### Minimum direct gap, effective electron mass and effective hole mass across crystals that contain selenium

We look at 9 crystals that contain selenium. Their minimum direct gap, effective electron mass and effective hole mass were calculated with PBE+D3(BJ). The code was VASP.

```
crystal      structure  minimum direct gap (eV)  electron mass (mₑ)  hole mass (mₑ)
Sn4Se5S3          P3m1                    0.798                 0.3            0.76
Ga4Te2SeS           Cm                    0.536                 0.3            0.23
GaIn2Se3          C2/m                    1.043                 0.2            0.25
Mo4Te3Se2S3         Pm                    0.915                 0.5            1.40
ZnCd3Se4         I-42m                    0.684                 0.1            0.23
Ga2In2Se3S          Cm                    0.566                 0.1            0.19
PtSn3Se3S5          Pm                    0.684                 0.6            0.57
Sn3Se2S4          P3m1                    1.158                 0.3            0.68
Ga3In5Se6S2       P3m1                    0.523                 0.1            0.20
```

As a rule, a larger effective electron mass comes with a larger effective hole mass. The rule is not strict. The tendency does not hold for PtSn3Se3S5 and Sn4Se5S3. The effective electron mass is 0.6 mₑ for PtSn3Se3S5 and 0.3 mₑ for Sn4Se5S3. The effective hole mass is 0.57 mₑ for PtSn3Se3S5 and 0.76 mₑ for Sn4Se5S3, so smaller for PtSn3Se3S5. The effective hole mass ranges from 0.19 mₑ for Ga2In2Se3S to 1.40 mₑ for Mo4Te3Se2S3. 4 crystals here contain gallium. Their mean effective hole mass is 0.22 mₑ. For the others, it is 0.73 mₑ.